Results for crystals of space group R3m: volume per atom, density and band gap

Calculated volume per atom, density and band gap are given for 12 crystals of space group R3m. The calculations used r2SCAN+D3(BJ)-ATM and were run in the unnamed code. Unlike the other columns, the mean atomic mass is obtained from the formula and not computed.

```
crystal      volume per atom (Å³)  mean atomic mass (u)  density (g/cm³)  band gap (eV)
Al2GaIn2Sb5                31.176                    96             5.12            0.3
GaInSbAs                   28.305                    95             5.59            0.2
ZnCdSe2                    25.372                    84             5.49            1.2
Al2GaIn2As5                24.741                    73             4.89            0.7
GaSe                       24.727                    74             4.99            1.5
Al4GaSbAs4                 23.764                    60             4.19            0.8
Al2GaIn2P5                 22.261                    51             3.79            1.5
Be2PI                      20.715                    44             3.53            1.6
Ti2Ta2NbSi5                16.539                    69             6.94            0.0
KBrO3                      16.532                    33             3.35            4.1
Al2GaIn2N5                 12.527                    42             5.61            1.1
MgZnO2                     11.720                    30             4.31            2.2
```

There is a tendency for the density to be lower in crystals whose band gap is larger, with some exceptions. ZnCdSe2 and Al2GaIn2As5 do not follow this tendency. ZnCdSe2 has the larger band gap (1.2 eV against 0.7 eV), but its density (5.49 g/cm³) is higher than that of Al2GaIn2As5 (4.89 g/cm³). One more exception is given by GaSe and Al4GaSbAs4. Although the band gap of GaSe is larger (1.5 eV compared with 0.8 eV), the density of GaSe is higher (4.99 g/cm³ compared with 4.19 g/cm³). Of the crystals listed, KBrO3 has the largest band gap, at 4.1 eV, and Ti2Ta2NbSi5 the smallest, at 0.0 eV.